### The minimum direct gap, mean nearest-neighbour distance and density of crystals of space group Cm from calculation

For each of 18 crystals of space group Cm, the table gives the minimum direct gap, mean nearest-neighbour distance and density as calculated with r2SCAN+D3(BJ)-ATM in the unnamed code.

```
crystal,minimum direct gap (eV),mean nearest-neighbour distance (Å),density (g/cm³)
Bi2Sb2Te3Se3,0.70,2.916,6.832
Sn4Se5S3,1.24,2.636,5.270
AlGaIn2Sb3As,0.46,2.597,5.311
GaIn3Se4,0.87,2.571,5.318
CaMg2ZnCd2Se6,2.08,2.557,4.288
In7AsP6,0.92,2.553,4.885
AlGaIn4As6,0.57,2.509,5.323
AlIn5As2P4,1.15,2.484,4.775
AlGaIn2AsP3,1.34,2.422,4.414
W3SeS5,1.28,2.418,7.809
WMo3S8,1.64,2.402,5.554
Ga7AsP6,2.00,2.356,4.361
ZrHfTi2O8,3.87,1.905,5.171
ZrTi3O8,3.44,1.871,3.995
ZrHfGe2O8,4.78,1.859,5.975
TaNbAl2O8,4.37,1.858,5.393
NbVO5,2.35,1.759,4.074
B6PN5,2.36,1.596,3.385
```

The mean nearest-neighbour distance is largest for Bi2Sb2Te3Se3 (2.916 Å) and smallest for B6PN5 (1.596 Å). Where the mean nearest-neighbour distance is larger, the minimum direct gap is mostly smaller. The tendency does not hold for Sn4Se5S3 and AlGaIn4As6. With 2.636 Å against 2.509 Å, Sn4Se5S3 has the larger mean nearest-neighbour distance, but its minimum direct gap, 1.24 eV, is larger than that of AlGaIn4As6, 0.57 eV.